Below are the net spin moment per atom, maximum zone-centre phonon frequency without LO shift and elastic constant C12 of 8 crystals that contain vanadium, all computed with PBEsol using VASP.

| crystal | structure | net moment per atom (μB) | max. phonon at Γ, no LO shift (cm⁻¹) | C12 (GPa) |
|---|---|---|---|---|
| VSiC2 | P3m1 | 0.058 | 796 | 127 |
| LaVBN | P4/nmm | 0.100 | 1022 | 158 |
| HfVN2 | P4/mmm | 0.210 | 577 | 229 |
| BaNaVF6 | P312 | 0.222 | 521 | 43 |
| Cs2VPbBr6 | Fm-3m | 0.300 | 205 | 12 |
| Cs2VPbCl6 | Fm-3m | 0.300 | 284 | 14 |
| V2MnCo | P4/mmm | 0.393 | 338 | 152 |
| VAu3 | Cu3Au type | 0.848 | 175 | 155 |

Crystals with a larger net spin moment per atom mostly have a lower maximum zone-centre phonon frequency without LO shift. V2MnCo goes against this: its net spin moment per atom is larger than that of Cs2VPbBr6 (0.393 μB against 0.300 μB), yet its maximum zone-centre phonon frequency without LO shift is higher (338 cm⁻¹ against 205 cm⁻¹). The highest maximum zone-centre phonon frequency without LO shift belongs to LaVBN at 1022 cm⁻¹, the lowest maximum zone-centre phonon frequency without LO shift to VAu3 at 175 cm⁻¹.